The table below lists the calculated lattice parameter c, bulk modulus and electron–phonon coupling constant of 10 crystals with the hcp structure, obtained with r2SCAN in the unnamed plane-wave code.

| crystal | c (Å) | bulk modulus (GPa) | electron–phonon coupling λ |
|---|---|---|---|
| Lu | 5.45 | 46.79 | 0.659 |
| Sc | 5.19 | 55.07 | 0.634 |
| Zr | 5.17 | 95.22 | 0.534 |
| Ru | 4.26 | 339.65 | 0.480 |
| Os | 4.32 | 430.13 | 0.438 |
| Li | 5.05 | 12.97 | 0.363 |
| Mg | 5.11 | 39.69 | 0.229 |
| Na | 6.17 | 7.63 | 0.166 |
| Be | 3.56 | 124.56 | 0.165 |
| Ag | 4.80 | 102.12 | 0.148 |

There is a general trend for the bulk modulus to be lower where the lattice parameter c is larger. Not every crystal follows this pattern. Compare Sc and Li, whose lattice parameter c values are 5.19 Å and 5.05 Å, respectively. Although the lattice parameter c of Sc is larger, its bulk modulus (55.07 GPa) is higher than that of Li (12.97 GPa). The bulk modulus spans from 7.63 GPa for Na up to 430.13 GPa for Os.